**Notes on crystals of space group P6_3/mmc: maximum zone-centre phonon frequency without LO shift, mean nearest-neighbour distance, density and minimum optical phonon frequency**

This table lists the maximum zone-centre phonon frequency without LO shift, mean nearest-neighbour distance, density and minimum optical phonon frequency of 9 crystals of space group P6_3/mmc. All values were calculated with PBE+D3(BJ) in VASP 6.6.1.

| crystal | max. phonon at Γ, no LO shift (cm⁻¹) | mean nearest-neighbour distance (Å) | density (g/cm³) | min. optical phonon at Γ (cm⁻¹) |
|---|---|---|---|---|
| SrAgAs | 182.97 | 2.8459 | 6.2 | 43.86 |
| Mg2SbTe2 | 239.58 | 2.8638 | 5.2 | −39.52 |
| NbTe2 | 265.29 | 2.7837 | 7.7 | 32.02 |
| GaTe | 282.26 | 2.5602 | 5.5 | 18.13 |
| WSe2 | 305.48 | 2.5360 | 9.5 | 26.56 |
| MoSe2 | 350.08 | 2.5278 | 7.1 | 30.19 |
| Mg2SbS2 | 402.10 | 2.5397 | 3.4 | −36.83 |
| WS2 | 438.22 | 2.4074 | 7.9 | 30.19 |
| AlB2N3 | 1418.02 | 1.5950 | 2.2 | −300.08 |

The largest mean nearest-neighbour distance belongs to Mg2SbTe2 (2.8638 Å). The smallest mean nearest-neighbour distance belongs to AlB2N3 (1.5950 Å). Compare the mean nearest-neighbour distance with the maximum zone-centre phonon frequency without LO shift. On the whole, a larger mean nearest-neighbour distance comes with a lower maximum zone-centre phonon frequency without LO shift. Mg2SbTe2 and SrAgAs break the pattern. Mg2SbTe2 has the larger mean nearest-neighbour distance, at 2.8638 Å against 2.8459 Å. Its maximum zone-centre phonon frequency without LO shift, 239.58 cm⁻¹, is higher than the 182.97 cm⁻¹ of SrAgAs. Look at the table of phonon frequencies. A negative value there stands for an imaginary frequency. An imaginary frequency means the structure is not stable in this form.